### Lattice parameter a and elastic constant C12 across crystals of space group F-43m that contain oxygen

Take 10 crystals of space group F-43m that contain oxygen. Their lattice parameter a and elastic constant C12 were worked out with SevenNet-l3i5 in SevenNet, and that is what the table shows.

```
crystal      a (Å)  C12 (GPa)
BaNaZrTaO6  8.2586      82.14
SnSiO4      8.1746      91.06
MgZnIn4O8   9.0608     108.27
MgZnGa4O8   8.4566     135.58
MgAl4SnO8   8.4792     139.41
Zn4SiSnO8   8.5371     140.68
MgZnAl4O8   8.1748     148.79
Al4CdCuO8   8.3199     155.67
MgAl4CuO8   8.1757     167.44
Cu4SiSnO8   8.4370     243.41
```

Of all the crystals here, the lattice parameter a is largest for MgZnIn4O8 (9.0608 Å) and smallest for SnSiO4 (8.1746 Å). In this table the lattice parameter a and the elastic constant C12 don't show any clear relation to each other. With lattice parameters a of 8.1746 Å and 8.1757 Å, SnSiO4 and MgAl4CuO8 are practically level, while their elastic constants C12, 91.06 GPa and 167.44 GPa, differ clearly. If you split the table, the 4 crystals that contain zinc come to a mean lattice parameter a of 8.5573 Å, and the rest to 8.3075 Å. The series MgZnAl4O8 8.1748 Å, MgZnGa4O8 8.4566 Å, MgZnIn4O8 9.0608 Å swaps a single element for the next one down its group, and the lattice parameter a goes up each time.